Density of states near the Fermi level and work function for a set of films with (100) faces

The table below lists the density of states near the Fermi level and work function of 11 films with (100) faces, which we calculate with PBE in Quantum ESPRESSO. We use crystal structures that were relaxed beforehand with LDA.

\begin{tabular}{lrrrr}
\hline
crystal & crystal structure & film & DOS within 0.2 eV of the Fermi level (states/eV per atom) & work function (eV) \\
\hline
Pt2SiGe(100) & – & 7 Å, Ge at the surface & 0.389 & 4.79 \\
TaRe(100) & Cmmm & 7.9 Å & 1.037 & 4.04 \\
LaNiBN(100) & P4/nmm & 3.7 Å & 0.546 & 2.72 \\
TaWMo(100) & Fmm2 & 7.9 Å & 0.956 & 4.10 \\
Al2W(100) & Cmmm & 7.3 Å & 0.756 & 4.46 \\
VO2(100) & rutile & 13.6 Å & 0.705 & 5.62 \\
Hf2Si(100) & I4/mcm & 9.7 Å & 0.692 & 3.06 \\
Ti3MoN2(100) & Imm2 & 8.2 Å & 0.739 & 3.56 \\
MnP(100) & – & 8 Å, P at the surface & 0.992 & 4.91 \\
InAu3(100) & Pmmn & 9.4 Å & 0.399 & 4.80 \\
Mn3P2Te(100) & – & 8 Å, Te at the surface & 0.735 & 4.38 \\
\hline
\end{tabular}

TaRe(100) has the highest density of states near the Fermi level in the table, 1.037 states/eV per atom, and Pt2SiGe(100) has the lowest, 0.389 states/eV per atom. In this table, the density of states near the Fermi level does not follow the work function in any clear way.